## Films with (110) faces compared by ionisation energy, band gap and electron affinity

The table lists ionisation energy, band gap and electron affinity for 6 films with (110) faces, calculated with HISS in the unnamed plane-wave code. Before these calculations, the structures were relaxed with PBEsol.

```json
[
  {"crystal": "Be5Sn5Sb6P4(110)", "film": "11 Å, P at the surface", "ionisation energy (eV)": 5.2, "band gap (eV)": 0.58, "electron affinity (eV)": 4.66},
  {"crystal": "BeSnSb2(110)", "film": "11 Å, Sb at the surface", "ionisation energy (eV)": 5.0, "band gap (eV)": 0.40, "electron affinity (eV)": 4.61},
  {"crystal": "Be5Sn5Sb6As4(110)", "film": "11 Å, As at the surface", "ionisation energy (eV)": 5.2, "band gap (eV)": 0.57, "electron affinity (eV)": 4.59},
  {"crystal": "Mg5Zn5Te6S4(110)", "film": "11 Å, S at the surface", "ionisation energy (eV)": 6.2, "band gap (eV)": 2.78, "electron affinity (eV)": 3.42},
  {"crystal": "Mg5Zn5Te6Se4(110)", "film": "11 Å, Se at the surface", "ionisation energy (eV)": 6.3, "band gap (eV)": 2.97, "electron affinity (eV)": 3.36},
  {"crystal": "MgZnTe2(110)", "film": "11 Å, Te at the surface", "ionisation energy (eV)": 6.3, "band gap (eV)": 3.08, "electron affinity (eV)": 3.22}
]
```

Of the crystals in the table, 3 contain tellurium. Their mean ionisation energy is 6.3 eV, and that of the others is 5.1 eV. There is a tendency for the band gap to be larger in crystals whose ionisation energy is higher.